# Crystals that contain copper: densities of states near the Fermi level

For 9 crystals that contain copper we computed the densities of states near the Fermi level with PBEsol in Quantum ESPRESSO, and the results are collected in the table. We did not relax the structures with the same method. They had been relaxed with PBE before these calculations. The mean atomic mass in the table is not a result of the calculations but follows directly from the formula.

\begin{tabular}{lrrr}
\hline
crystal & structure & DOS within 0.2 eV of the Fermi level (states/eV per atom) & mean atomic mass (u) \\
\hline
Al3CuRh & P-3m1 & 0.27 & 49 \\
Zn2Cu3 & R-3m & 0.27 & 64 \\
CoCu2SiS4 & I-42m & 0.40 & 43 \\
ScCuSi & P-62m & 0.20 & 46 \\
ZnNiCu2 & P4/mmm & 0.29 & 63 \\
Al4CuIr & P4/mmm & 0.42 & 61 \\
Na2CuO2 & Immm & 0.29 & 28 \\
CoNi2Cu & P4mm & 1.10 & 60 \\
Al3Ni2Cu3 & P-6m2 & 0.49 & 49 \\
\hline
\end{tabular}

Sorted from the highest density of states near the Fermi level to the lowest density of states near the Fermi level, the list starts with CoNi2Cu at 1.10 states/eV per atom and ends with ScCuSi at 0.20 states/eV per atom. We looked for a trend between the density of states near the Fermi level and the mean atomic mass here and found none worth stating. Of the crystals in the table, 3 contain nickel. Their mean density of states near the Fermi level is 0.63 states/eV per atom, while the others have a mean of 0.31 states/eV per atom.